## Table of Young's modulus, Poisson's ratio and elastic constant C13 for crystals that contain strontium

For 8 crystals that contain strontium, the Young's modulus, Poisson's ratio and elastic constant C13 were calculated with PBE, using SIESTA, and are listed below.

```
crystal            Young's modulus (GPa)  Poisson's ratio  C13 (GPa)
SrCdF4 (R-3m)                         74            0.343      61.35
Ba4Sr (I4/m)                          33            0.195      11.10
SrZnO2 (P4/mmm)                      157            0.253      57.58
SrCaAsBr (P4/mmm)                     57            0.243       9.35
Sr4Sb2O (I4/mmm)                      69            0.225      21.28
SrCuO2 (P4/mmm)                      165            0.249      39.41
SrPbO2 (P4/mmm)                      123            0.265      49.03
Sr4As2O (I4/mmm)                      82            0.215      23.13
```

As a tendency, the crystals with the higher Poisson's ratios also have the higher elastic constants C13. The tendency does not hold for SrCaAsBr compared with Sr4As2O. Although the Poisson's ratio of SrCaAsBr is higher, at 0.243 against 0.215, its elastic constant C13 of 9.35 GPa is lower than the 23.13 GPa of Sr4As2O.